Here we summarize LDA calculations in GPAW of the band gap and effective hole mass for 9 crystals of three elements. We took the structures as relaxed with r2SCAN+D3(BJ) and did not relax them again. Only the mean atomic mass is not a calculated result. It is obtained from the chemical formula.

| crystal | structure | band gap (eV) | mean atomic mass (u) | hole mass (mₑ) |
|---|---|---|---|---|
| In3Se2S | Cm | 0.360 | 89.08 | 0.1 |
| GaIn3S4 | Pm | 0.678 | 67.80 | 0.3 |
| H5C9Cl | P-1 | 1.118 | 9.91 | 3.3 |
| Al2GaTe3 | C2/m | 1.280 | 84.41 | 0.4 |
| GaInS2 | C2/m | 0.907 | 62.17 | 0.3 |
| W3Se5S | Cm | 0.931 | 108.71 | 0.8 |
| Hf3Se5S | P31m | 0.450 | 106.93 | 0.3 |
| Mo4Se5S3 | Cm | 0.810 | 72.90 | 0.9 |
| Hg4SeS3 | Pm | 1.008 | 122.19 | 0.7 |

- Of all the crystals listed, H5C9Cl has the largest effective hole mass (3.3 mₑ) and In3Se2S the smallest (0.1 mₑ).
- As a rule, the band gap is larger where the effective hole mass is larger, with some exceptions.
- One exception is Mo4Se5S3, with an effective hole mass of 0.9 mₑ and a band gap of 0.810 eV, compared with Al2GaTe3, with an effective hole mass of 0.4 mₑ and a band gap of 1.280 eV. Its effective hole mass is larger, but its band gap is smaller.
- Averaged over the 3 crystals that contain indium, the effective hole mass is 0.2 mₑ. For the rest of the table it is 1.1 mₑ.